This table contains lattice thermal conductivity at 300 K and mean nearest-neighbour distance of 7 crystals that contain barium, computed at the PET-OMat-S+D3(BJ) level with UPET. The mean atomic mass is not a calculated result. It follows directly from the chemical formula.

| crystal | structure | lattice thermal conductivity at 300 K (W/(m K)) | mean nearest-neighbour distance (Å) | mean atomic mass (u) |
|---|---|---|---|---|
| BaS | rock salt | 7.29 | 3.194 | 85 |
| BaSe3 | Cmcm | 0.63 | 2.615 | 94 |
| BaF2 | fluorite | 6.92 | 2.704 | 58 |
| BaCu2S2 | I4/mmm | 2.06 | 2.544 | 66 |
| BaMg2P2 | P-3m1 | 6.44 | 2.736 | 50 |
| BaCd2P2 | P-3m1 | 5.12 | 2.772 | 85 |
| BaSe3 | P-42_1m | 0.97 | 2.647 | 94 |

In general, the lattice thermal conductivity at 300 K is higher where the mean nearest-neighbour distance is larger. Not all crystals follow this pattern. For BaCd2P2, the mean nearest-neighbour distance is 2.772 Å and thus larger than the 2.704 Å of BaF2, while the lattice thermal conductivity at 300 K of BaCd2P2 (5.12 W/(m K)) is lower than that of BaF2 (6.92 W/(m K)). The lattice thermal conductivity at 300 K is highest for BaS and lowest for BaSe3 (Cmcm), with values of 7.29 W/(m K) and 0.63 W/(m K) respectively.